In the following table I have gathered the band gap, elastic constant C11 and Debye temperature of 13 crystals of four elements, which were obtained from r2SCAN+D3(BJ)-ATM calculations carried out in the unnamed plane-wave code.

```
crystal    structure  band gap (eV)  C11 (GPa)  elastic Debye temperature (K)
La2YAl3O9      P-3m1            3.8        430                          727.8
LaTaSi2O8      I-4m2            3.4        372                          518.4
Ba2TaAlO6     P4/mmm            1.3        347                          561.3
KLaHf2O6      P4/mmm            4.0        346                          499.7
LaTaGe2O8      I-4m2            3.6        336                          464.9
Ba2NbAlO6     P4/mmm            0.7        328                          599.0
Ba2AlSbO6     P4/mmm            1.1        305                          576.4
Al2InSbP2       P3m1            1.0        127                          350.5
MgZnSeS         P3m1            2.6         99                          296.4
MgCdSeS         P3m1            2.0         80                          234.1
KBa4P3O       I4/mcm            1.6         66                          234.1
KBa4Sb3O      I4/mcm            1.3         56                          195.6
KBa4Bi3O      I4/mcm            1.1         51                          169.1
```

At 430 GPa, the elastic constant C11 of La2YAl3O9 is the highest in the table, whereas KBa4Bi3O has the lowest elastic constant C11, with 51 GPa. Crystals with a higher elastic constant C11 tend to have a higher Debye temperature as well, although this is a general tendency and not a strict rule. Not all crystals fit this pattern, as the case of LaTaSi2O8 and Ba2NbAlO6 shows: the elastic constant C11 of LaTaSi2O8 is higher (372 GPa against 328 GPa), while its Debye temperature is lower (518.4 K against 599.0 K). The 4 crystals that contain lanthanum have a mean elastic constant C11 of 371 GPa, compared with 162 GPa for the rest.